**Films with (111) faces: mean nearest-neighbour distance and surface energy**

The mean nearest-neighbour distance and surface energy of 8 films with (111) faces are given in the table below. None of these values is measured: each was calculated with MACE-MPA-0 in MACE.

| crystal | crystal structure | film | mean nearest-neighbour distance (Å) | surface energy (J/m²) |
|---|---|---|---|---|
| W(111) | bcc | 4.6 Å | 2.561 | 3.849 |
| TaIr3(111) | Cu3Au type | 6.8 Å | 2.719 | 2.684 |
| MnBe3(111) | Cu3Au type | 11.2 Å | 2.213 | 2.235 |
| MnPt3(111) | Cu3Au type | 6.7 Å | 2.759 | 1.637 |
| Cu3Ag(111) | Cu3Au type | 8.6 Å | 2.606 | 0.969 |
| Al3Ni(111) | Cu3Au type | 8.9 Å | 2.594 | 0.680 |
| LiAl3(111) | Cu3Au type | 6.9 Å | 2.820 | 0.629 |
| PdTe2(111) | Pa-3 | 3.8 Å | 2.863 | 0.450 |

The data suggest that the mean nearest-neighbour distance tends to decrease as the surface energy increases, even if not every crystal follows this. TaIr3(111) goes against this. Its surface energy is higher than that of Al3Ni(111) (2.684 J/m² against 0.680 J/m²), yet its mean nearest-neighbour distance is larger (2.719 Å against 2.594 Å). Looking at the surface energy, the two ends of the range are W(111) at 3.849 J/m² and PdTe2(111) at 0.450 J/m².